### Values of minimum optical phonon frequency, mean nearest-neighbour distance, bulk modulus and Young's modulus for crystals of space group C222

For 9 crystals of space group C222, the table gives the minimum optical phonon frequency, mean nearest-neighbour distance, bulk modulus and Young's modulus, all calculated in UPET 0.3.1 at the PET-OMat-S level.

```
crystal        min. optical phonon at Γ (cm⁻¹)  mean nearest-neighbour distance (Å)  bulk modulus (GPa)  Young's modulus (GPa)
Ga8AuSb                                     26                                2.685                  51                  26.31
HfNb2O6                                     65                                1.934                  65                  28.08
Si11Ge                                      39                                2.483                  97                 110.38
HfTa2VO8                                    72                                2.012                 153                 143.52
Hf2CoNi3Si4                                 95                                2.377                 177                 194.82
Zr2Ni2IrRuSi4                               82                                2.452                 178                 201.97
Ta3Si4Ge2                                   98                                2.591                 170                 285.50
TaNb3Si8                                   142                                2.567                 172                 299.23
Ta2WSi6                                    123                                2.564                 195                 329.85
```

Knowing the Young's modulus of a crystal here doesn't tell you much about its mean nearest-neighbour distance. The largest mean nearest-neighbour distance in the table belongs to Ga8AuSb, at 2.685 Å, and the smallest mean nearest-neighbour distance belongs to HfNb2O6, at 1.934 Å.